**Table of density, volume per atom and minimum direct gap for crystals of space group Cm**

I calculated the density, volume per atom and minimum direct gap of 9 crystals of space group Cm with PBEsol, using VASP, and collect the results in the table below.

| crystal | density (g/cm³) | volume per atom (Å³) | minimum direct gap (eV) |
|---|---|---|---|
| LaAs3O8 | 5.411 | 12.6 | 2.51 |
| Hf2TiGeO8 | 6.489 | 12.9 | 3.10 |
| TaBi2SbO8 | 8.627 | 13.6 | 2.95 |
| Zn3SeS2 | 4.631 | 20.3 | 1.66 |
| BaSrHN | 4.890 | 20.4 | 1.85 |
| Ga2In2AsP3 | 4.793 | 23.3 | 0.58 |
| ZrSnPb2S6 | 5.106 | 26.6 | 1.46 |
| SbAs3Te5Se | 6.441 | 27.4 | 0.26 |
| Ge3PbTe4 | 6.907 | 28.1 | 0.62 |

The calculated minimum direct gap is smallest for SbAs3Te5Se, with 0.26 eV, and largest for Hf2TiGeO8, with 3.10 eV. On the whole, the volume per atom falls as the minimum direct gap rises: where the minimum direct gap is larger, the volume per atom is mostly smaller. The trend breaks down for Hf2TiGeO8 relative to LaAs3O8. Its minimum direct gap is larger, at 3.10 eV against 2.51 eV, but its volume per atom is larger, at 12.9 Å³ against 12.6 Å³. Of the crystals in the table, 3 contain oxygen. Their minimum direct gap averages 2.85 eV, against 1.07 eV for all others.